# Crystals of three elements and their volume per atom, density and Young's modulus

Below are 20 crystals of three elements. We calculated their volume per atom, density and Young's modulus with HSEsol, using the unnamed code.

| crystal | structure | volume per atom (Å³) | density (g/cm³) | Young's modulus (GPa) |
|---|---|---|---|---|
| SrNiBr6 | R-3m | 29.55 | 4.4 | 16.6 |
| SrNiCl6 | R-3m | 24.20 | 3.1 | 20.3 |
| Cd3PbSe4 | Pm-3m | 23.69 | 7.5 | 80.6 |
| InAuSn | half-Heusler | 23.60 | 10.1 | 54.7 |
| Y3CdN | Pm-3m | 21.87 | 6.0 | 168.9 |
| Y3ZnN | Pm-3m | 21.18 | 5.4 | 166.2 |
| InCuSn | half-Heusler | 20.94 | 7.9 | 72.7 |
| InNiSn | half-Heusler | 18.83 | 8.6 | 126.7 |
| HfZn3Ga3 | R-3m | 17.58 | 7.9 | 134.8 |
| MgScCu2 | Heusler | 15.94 | 5.1 | 100.7 |
| CuPd2Sn | P4/mmm | 14.94 | 11.0 | 151.4 |
| NiPd2Sn | P4/mmm | 14.44 | 11.2 | 196.2 |
| WSiGe | I4mm | 13.89 | 11.3 | 463.7 |
| Y3InO6 | R3 | 13.70 | 5.8 | 176.7 |
| YInO3 | R3c | 13.21 | 6.3 | 172.7 |
| CrMoP2 | P-3m1 | 12.74 | 6.8 | 427.4 |
| CrMoP2 | P-6m2 | 12.74 | 6.8 | 428.5 |
| SrNiF6 | R-3m | 11.82 | 4.6 | 70.1 |
| ZrNbC2 | P-3m1 | 11.73 | 7.4 | 531.3 |
| ZrTaC2 | P-3m1 | 11.70 | 10.5 | 542.3 |

The Young's modulus is highest for ZrTaC2 (542.3 GPa) and lowest for SrNiBr6 (16.6 GPa). As a rule, a larger volume per atom comes with a lower Young's modulus. There may be exceptions. Compare Y3CdN (volume per atom 21.87 Å³, Young's modulus 168.9 GPa) with SrNiF6 (volume per atom 11.82 Å³, Young's modulus 70.1 GPa). Y3CdN has the larger volume per atom, yet the higher Young's modulus.